Calculated volume per atom, density, electron mean free path at 300 K and phonon-limited resistivity at 300 K for crystals that contain tin

The table lists volume per atom, density, electron mean free path at 300 K and phonon-limited resistivity at 300 K for 6 crystals that contain tin. All values were calculated at the PBEsol level with the unnamed code.

\begin{tabular}{lrrrrr}
\hline
crystal & structure & volume per atom (Å³) & density (g/cm³) & electron mean free path at 300 K (nm) & resistivity from phonons at 300 K (μΩ cm) \\
\hline
PdSn2 & fluorite & 22.297 & 8.54 & 10.7 & 11.54 \\
CuSn2 & fluorite & 21.744 & 7.66 & 11.9 & 7.09 \\
RhSn2 & fluorite & 21.034 & 8.96 & 9.2 & 13.47 \\
Au2Sn & I4/mmm & 19.387 & 14.64 & 10.5 & 11.81 \\
LuPd2Sn & Heusler & 18.121 & 11.60 & 4.0 & 44.43 \\
ScPd2Sn & Heusler & 17.107 & 9.14 & 3.4 & 55.24 \\
\hline
\end{tabular}

Ranking by phonon-limited resistivity at 300 K gives the list by electron mean free path at 300 K turned upside down, with no exceptions. The phonon-limited resistivity at 300 K ranges from 7.09 μΩ cm for CuSn2 to 55.24 μΩ cm for ScPd2Sn. The 3 crystals that contain palladium have a mean phonon-limited resistivity at 300 K of 37.07 μΩ cm. The others average 10.79 μΩ cm.